### Table of minimum direct gap, ionisation energy and mean nearest-neighbour distance for sheets that contain sulfur

Calculations with rev-vdW-DF2 in VASP 6.6.1 were carried out for 8 sheets that contain sulfur, and the resulting minimum direct gap, ionisation energy and mean nearest-neighbour distance are tabulated below.

```
crystal                            form  minimum direct gap (eV)  ionisation energy (eV)  mean nearest-neighbour distance (Å)
Cu2WS4                     single layer                      1.9                    5.84                                2.266
GaS        turned 180°, S over a hollow                      2.1                    6.11                                2.348
GaSBr                          2 layers                      1.5                    6.56                                2.463
Ge4Se3S                    single layer                      1.3                    4.74                                2.508
ZrHfSn2S8                  single layer                      1.5                    6.76                                2.541
HfS2                           4 layers                      1.0                    6.53                                2.563
ZrSnS4                         2 layers                      0.7                    6.69                                2.566
Bi2S3                          2 layers                      0.7                    6.27                                2.791
```

Among the crystals listed, the mean nearest-neighbour distance is largest for Bi2S3 at 2.791 Å and smallest for Cu2WS4 at 2.266 Å. Crystals with a larger minimum direct gap tend to have a smaller mean nearest-neighbour distance. This does not hold for GaS and Cu2WS4. The minimum direct gap of GaS is larger, 2.1 eV against 1.9 eV, while its mean nearest-neighbour distance is larger, 2.348 Å against 2.266 Å.